# Table: minimum direct gaps of crystals that contain fluorine

Entries: 6 crystals that contain fluorine. Columns: minimum direct gaps, as calculated with LC-ωPBE in VASP. The crystal structures had been relaxed with HSE06+D3 before these calculations. Only the mean atomic mass is not computed here. It is derived from the formula.

```
crystal  structure  minimum direct gap (eV)  mean atomic mass (u)
PbF4          C2/c                     8.15                    57
SnF4          C2/c                    10.54                    39
GeF4          C2/c                    14.23                    30
SiF4          C2/c                    16.17                    21
SF6          Im-3m                    15.29                    21
CF4           C2/c                    17.73                    18
```

In most cases a larger minimum direct gap comes with a lower mean atomic mass. Along CF4 17.73 eV, SiF4 16.17 eV, GeF4 14.23 eV, SnF4 10.54 eV, PbF4 8.15 eV, one element moves down its group and the minimum direct gap falls at each step. Of all entries, CF4 has the largest minimum direct gap at 17.73 eV, while PbF4 has the smallest at 8.15 eV.